## Table of outward shift of the neighbours and defect formation energy for point defects in crystals that contain yttrium

This entry collects outward shift of the neighbours and defect formation energy of 12 point defects in crystals that contain yttrium, each obtained with PET-OMat-S in UPET 0.3.1.

| crystal | crystal structure | defect | mean outward shift of neighbours (Å) | defect formation energy (eV) |
|---|---|---|---|---|
| YRu2Si2 | I4/mmm | Ru vacancy, cell of 24 atoms | -0.13 | 2.4 |
| YScN2 | P4/mmm | Sc-on-Y antisite, cell of 32 atoms | -0.06 | -0.5 |
| YNbMo4 | F-43m | Nb-on-Y antisite, cell of 24 atoms | -0.04 | 0.1 |
| Y3C2I | P-3m1 | I vacancy, cell of 23 atoms | 0.00 | 2.6 |
| YB4 | P4/mbm | Y vacancy, cell of 39 atoms | 0.01 | 4.1 |
| Y3ScAl4In4N12 | P3m1 | Y-on-In antisite (site 1 of 2), cell of 24 atoms | 0.03 | -4.0 |
| YAl2InN4 | P3m1 | Y-on-In antisite, +3% biaxial strain in the (0001) plane, cell of 32 atoms | 0.05 | -2.9 |
| YAl4GaN6 | Cm | Ga-on-Al antisite (site 4 of 4), cell of 36 atoms | 0.06 | 1.9 |
| YSc2N3 | P4/mmm | Y-on-Sc antisite (site 3 of 3), cell of 48 atoms | 0.06 | 0.6 |
| La2LuY3O9 | Cm | La-on-Y antisite (site 1 of 3), cell of 30 atoms | 0.08 | 0.3 |
| LaYAlGaO6 | R3 | Ga vacancy, cell of 39 atoms | 0.11 | 8.3 |
| YTiGe | P4/nmm | Y-on-Ti antisite, cell of 24 atoms | 0.11 | 0.8 |

No clear link between outward shift of the neighbours and defect formation energy appears among these crystals. The mean defect formation energy is -1.0 eV for the 5 crystals that contain nitrogen and 2.7 eV for all others. The defect formation energy of the Ga vacancy in LaYAlGaO6, 8.3 eV, is the highest defect formation energy listed, while that of the Y-on-In antisite in Y3ScAl4In4N12, -4.0 eV, is the lowest defect formation energy. Only neutral defects are considered. The pure elements serve as the source and sink for added or removed atoms.